Density, Fermi velocity and lattice parameter a for a set of crystals with the rock-salt structure that contain carbon

This table gives the density, Fermi velocity and lattice parameter a for 6 crystals with the rock-salt structure that contain carbon. The values come from calculations with LDA, done in Quantum ESPRESSO 7.5.

| crystal | density (g/cm³) | mean Fermi velocity (×10⁵ m/s) | a (Å) |
|---|---|---|---|
| WC | 16.1 | 7.42 | 4.320 |
| MoC | 8.9 | 6.03 | 4.313 |
| NbC | 8.0 | 8.27 | 4.426 |
| GeC | 7.0 | 6.88 | 4.311 |
| ZrC | 6.9 | 5.63 | 4.642 |
| VC | 6.1 | 4.90 | 4.088 |

At the top of the range in density stands WC, with 16.1 g/cm³. At the bottom stands VC, with 6.1 g/cm³. In most cases, a higher Fermi velocity goes with a higher density. NbC does not fit the pattern when set beside WC. Its Fermi velocity is higher (8.27 ×10⁵ m/s against 7.42 ×10⁵ m/s). Its density is lower (8.0 g/cm³ against 16.1 g/cm³).

With LDA, volumes tend to be slightly smaller than measured, and densities slightly higher.